For 17 crystals that contain yttrium we calculated the effective hole mass and band gap with LDA, using VASP, and collected the results in the table below. The crystal structures were relaxed beforehand with a different method, PBE. The mean atomic mass is included for reference. It follows from the formula and involves no calculation of the crystal.

```
crystal             hole mass (mₑ)  band gap (eV)  mean atomic mass (u)
Y3ZnTlP4 (P-43m)              0.84          0.959                    73
YTaO4 (P2/c)                  1.98          3.925                    56
Y6GaInN8 (C2/m)               0.64          0.776                    52
Y2ScInN4 (I-4m2)              0.41          0.729                    49
Y2SO2 (P-3m1)                 0.97          2.777                    48
Y2TaNbO8 (Immm)               2.32          2.238                    48
Y6AlGaN8 (C2/m)               0.45          0.470                    46
Y2GaInO6 (P-6m2)              1.18          2.076                    46
La5Y3H8O8 (P-4m2)             0.86          2.301                    46
LaYSc2O6 (P-3m1)              1.60          3.113                    41
LaYSc2O6 (R32)                0.80          3.811                    41
LaYSc2O6 (P-6m2)              1.97          3.053                    41
Y2Sc4AlInN8 (P-1)             0.46          0.544                    38
LaY7H8O8 (P4mm)               0.61          1.772                    37
YSc2N3 (Cmcm)                 0.34          0.410                    37
LaY3Al4O12 (Im-3m)            0.78          2.889                    35
KYC4 (C2/m)                   2.70          2.061                    29
```

As a rule, the effective hole mass is larger where the band gap is larger. This is a tendency, not a strict law. Compare LaYSc2O6 (R32) with KYC4. Although LaYSc2O6 (R32) has the larger band gap (3.811 eV, against 2.061 eV), its effective hole mass of 0.80 mₑ is smaller than the 2.70 mₑ of KYC4. Compare LaY3Al4O12 with Y2GaInO6 as well: LaY3Al4O12 has the larger band gap of the two, 2.889 eV against 2.076 eV, and still its effective hole mass, 0.78 mₑ, is smaller than the 1.18 mₑ found for Y2GaInO6. The band gaps here were computed with LDA, which usually gives smaller values than measurement.